Table of defect formation energy and density of states near the Fermi level for arsenic vacancies in crystals that contain arsenic

For 11 arsenic vacancies in crystals that contain arsenic we calculated the defect formation energy and density of states near the Fermi level with PBEsol in VASP 6.6.1, and the results are gathered in the table below.

```
crystal,crystal structure,defect,defect formation energy (eV),DOS within 0.4 eV of the Fermi level (states/eV per atom)
B4AsN3,Pmm2,"As vacancy, cell of 31 atoms",-1.20,0.075
InBAs2,P3m1,"As vacancy (3-fold site), cell of 35 atoms",-0.70,0.203
In2AsN,R3m,"As vacancy, cell of 51 atoms",-0.23,0.169
YAs,rock salt,"As vacancy, cell of 31 atoms",0.10,0.233
Al3InAsN3,P3m1,"As vacancy, +3% biaxial strain in the (0001) plane, cell of 31 atoms",1.00,0.134
As,R-3m,"As vacancy, cell of 31 atoms",1.55,0.264
MoAs,P6_3/mmc,"As vacancy, cell of 31 atoms",2.38,0.564
TaSiAs,P4/nmm,"As vacancy, +1% biaxial strain in the (001) plane, cell of 23 atoms",2.85,0.301
Hf3Ru3BiAs2,P3,"As vacancy (next to 6 Hf and 3 Ru), cell of 26 atoms",2.98,0.479
CaCo2As2,I4/mmm,"As vacancy, cell of 24 atoms",3.14,0.768
HfMoAs2,Imm2,"As vacancy (next to 4 Hf and 2 Mo), cell of 35 atoms",3.59,0.357
```

Sorting the table by density of states near the Fermi level shows the defect formation energy mostly rising with it, so crystals with a higher density of states near the Fermi level usually have a higher defect formation energy. The tendency does not hold for the As vacancy in InBAs2 and the As vacancy in Al3InAsN3. Although the density of states near the Fermi level of the As vacancy in InBAs2 is higher (0.203 states/eV per atom against 0.134 states/eV per atom), its defect formation energy is lower than that of the As vacancy in Al3InAsN3 (−0.70 eV against 1.00 eV).

Of all the crystals in the table, the As vacancy in HfMoAs2 has the highest defect formation energy at 3.59 eV, while the As vacancy in B4AsN3 has the lowest at −1.20 eV. Splitting the table helps here: the 3 crystals that contain nitrogen reach a mean defect formation energy of −0.14 eV, and the remaining ones 1.99 eV. All defects here are neutral, and the energies are given for atoms exchanged with the pure elements.